Below are calculated values of the elastic constant C44 and melting point for 13 crystals of the CsCl type. The method throughout was r2SCAN, run in VASP. A machine-learned potential gave a first melting point, which was then corrected to r2SCAN.

| crystal | C44 (GPa) | melting point (K) |
|---|---|---|
| RbAu | 10.86 | 655.14 |
| MgAg | 55.01 | 1064.76 |
| InPd | 55.81 | 1164.70 |
| MgAu | 56.81 | 1301.30 |
| GaIr | 65.88 | 1517.45 |
| MgRh | 79.23 | 1704.25 |
| AlPd | 92.33 | 1786.63 |
| ScRu | 45.08 | 1903.34 |
| BeNi | 153.29 | 1918.99 |
| AlCo | 163.07 | 2386.77 |
| ZrRu | 70.43 | 2421.88 |
| TiRu | 93.38 | 2481.60 |
| AlRu | 137.61 | 2609.10 |

For elastic constant C44, the extremes are AlCo at 163.07 GPa and RbAu at 10.86 GPa, the former being the highest and the latter the lowest in the set. Where the melting point is higher, the elastic constant C44 is mostly higher as well, though not in every case.

It does not hold for ScRu against MgAu: melting point 1903.34 K against 1301.30 K, but elastic constant C44 45.08 GPa against 56.81 GPa, so the elastic constant C44 of ScRu is lower. Taking only the 3 crystals that contain aluminium gives a mean elastic constant C44 of 131.00 GPa. The rest of the table gives 68.58 GPa. AlCo and ZrRu have almost the same melting point (2386.77 K and 2421.88 K), yet their values of elastic constant C44 differ clearly: 163.07 GPa against 70.43 GPa.